Calculated density, mean nearest-neighbour distance and formation energy for crystals of space group P2_1/c that contain oxygen

Below are calculated values of the density, mean nearest-neighbour distance and formation energy for 11 crystals of space group P2_1/c that contain oxygen. The method throughout was MACE-MPA-0, run in MACE 0.3.16. Mean atomic masses are worked out from the formulae alone and are not part of the computed results.

<table>
<tr><th>crystal</th><th>mean atomic mass (u)</th><th>density (g/cm³)</th><th>mean nearest-neighbour distance (Å)</th><th>formation energy (eV/atom)</th></tr>
<tr><td>TaSbO</td><td>106.24</td><td>9.7</td><td>2.290</td><td>−1.077</td></tr>
<tr><td>K2Cd2O3</td><td>50.14</td><td>4.3</td><td>2.348</td><td>−1.247</td></tr>
<tr><td>K2Zn2O3</td><td>36.71</td><td>3.9</td><td>2.174</td><td>−1.479</td></tr>
<tr><td>Bi2O3</td><td>93.19</td><td>9.0</td><td>2.194</td><td>−1.392</td></tr>
<tr><td>TaNO</td><td>70.32</td><td>10.7</td><td>2.039</td><td>−2.049</td></tr>
<tr><td>TaPO</td><td>75.97</td><td>8.8</td><td>2.181</td><td>−1.524</td></tr>
<tr><td>Zn3P2O8</td><td>29.70</td><td>3.8</td><td>1.647</td><td>−2.094</td></tr>
<tr><td>Sr2TaBiO6</td><td>66.12</td><td>7.2</td><td>2.159</td><td>−2.612</td></tr>
<tr><td>YScTi2O6</td><td>32.56</td><td>4.5</td><td>1.998</td><td>−3.182</td></tr>
<tr><td>Li2SO4</td><td>15.71</td><td>2.1</td><td>1.625</td><td>−2.067</td></tr>
<tr><td>TaAsO</td><td>90.62</td><td>9.5</td><td>2.220</td><td>−1.349</td></tr>
</table>

Where the formation energy is higher, the mean nearest-neighbour distance is mostly larger as well, though not in every case. It does not hold for Li2SO4 against Sr2TaBiO6: formation energy −2.067 eV/atom against −2.612 eV/atom, but mean nearest-neighbour distance 1.625 Å against 2.159 Å, so the mean nearest-neighbour distance of Li2SO4 is smaller. With just one element replaced by the next in its group, the mean nearest-neighbour distance goes up step by step: TaNO 2.039 Å, TaPO 2.181 Å, TaAsO 2.220 Å, TaSbO 2.290 Å.